**Results for crystals that contain lead: volume per atom, density and formation energy**

Below are the calculated volume per atom, density and formation energy of 16 crystals that contain lead. The calculations used MACE-MPA-0 as implemented in MACE.

| crystal | structure | volume per atom (Å³) | density (g/cm³) | formation energy (eV/atom) |
|---|---|---|---|---|
| MgPb3 | Cu3Au type | 29.32 | 9.1 | −0.004 |
| Ge2PbTe3 | Immm | 30.02 | 6.8 | −0.178 |
| Pb6Te2Se3S | P3m1 | 31.38 | 7.8 | −0.512 |
| SnPb4S5 | Immm | 26.79 | 6.9 | −0.513 |
| SnPbO2 | R3m | 19.02 | 7.8 | −1.146 |
| BaHf2PbS6 | P4/mmm | 24.53 | 6.1 | −1.370 |
| SiGeSnPbO8 | Pmmm | 11.36 | 6.8 | −1.637 |
| NaLaPb2O6 | I-42m | 14.95 | 7.5 | −1.709 |
| ScPb2BiO6 | P4/mmm | 14.92 | 8.5 | −1.713 |
| CaPbO2 | P-6m2 | 16.18 | 7.2 | −1.974 |
| ZrSiPb2O6 | P4mm | 13.01 | 8.0 | −2.249 |
| Ta2Pb2O7 | Fd-3m | 14.33 | 9.4 | −2.428 |
| Ca2TiPbO6 | I4/m | 13.02 | 5.5 | −2.516 |
| ScTaPb2O6 | Imm2 | 14.19 | 8.6 | −2.528 |
| PbZrO3 | cubic perovskite | 14.89 | 7.7 | −2.539 |
| SrHf2PbO6 | Amm2 | 14.26 | 8.7 | −3.137 |

As a rule, though not without exceptions, the formation energy is higher for crystals whose volume per atom is larger. The comparison of PbZrO3 with SiGeSnPbO8 runs against the tendency: the volume per atom of PbZrO3 is larger (14.89 Å³ against 11.36 Å³), whereas its formation energy is lower (−2.539 eV/atom against −1.637 eV/atom). The same kind of deviation appears for SrHf2PbO6 and ZrSiPb2O6. With 14.26 Å³, SrHf2PbO6 has the larger volume per atom of the two (against 13.01 Å³ for ZrSiPb2O6), and yet its formation energy of −3.137 eV/atom is lower than the value of −2.249 eV/atom for ZrSiPb2O6. Among the 11 crystals that contain oxygen, the volume per atom averages 14.56 Å³. For the remaining crystals, the average is 28.41 Å³.